### Substitution energy, distance to the site's neighbours and change in volume per atom across a set of germanium-doped crystals that contain iron

This section looks at 8 germanium-doped crystals that contain iron. For each of them, the substitution energy, distance to the site's neighbours and change in volume per atom were calculated with PET-OMat-S, using UPET.

\begin{tabular}{lrrrrr}
\hline
crystal & crystal structure & defect & substitution energy (eV) & mean distance to neighbours (Å) & change in volume (\%) \\
\hline
Fe3Si & Fm-3m & Ge-doped, cell of 32 atoms & 0.9 & 2.454 & 0.911 \\
FeCo2Si & Heusler & Ge-doped, cell of 32 atoms & 0.8 & 2.476 & 0.832 \\
LiFeAs & P4/nmm & Ge-doped, cell of 24 atoms & 0.7 & 2.407 & 0.110 \\
AlFe3 & Fm-3m & Ge-doped, cell of 32 atoms & 0.2 & 2.460 & -0.342 \\
Fe8Co3Ni & Pm-3m & Ge-doped, cell of 24 atoms & -1.4 & 2.378 & -0.348 \\
GaFe3 & Fm-3m & Ge-doped, cell of 32 atoms & 0.0 & 2.466 & -0.363 \\
FeSb3 & Im-3 & Ge-doped, cell of 32 atoms & 0.5 & 2.339 & -0.669 \\
FeCu2SnS4 & Fmm2 & Ge-doped, cell of 32 atoms & 0.1 & 2.332 & -1.655 \\
\hline
\end{tabular}

Looking at the substitution energy, the two ends of the range are Ge-doped Fe3Si with 0.9 eV and Ge-doped Fe8Co3Ni with -1.4 eV. On the whole, the change in volume per atom tends to be larger where the substitution energy is higher. Ge-doped FeSb3 departs from this tendency: its substitution energy is higher than that of Ge-doped Fe8Co3Ni (0.5 eV against -1.4 eV), yet its change in volume per atom is smaller (-0.669 % against -0.348 %). The energies of the defects are for the neutral case, where atoms are exchanged with the pure elements.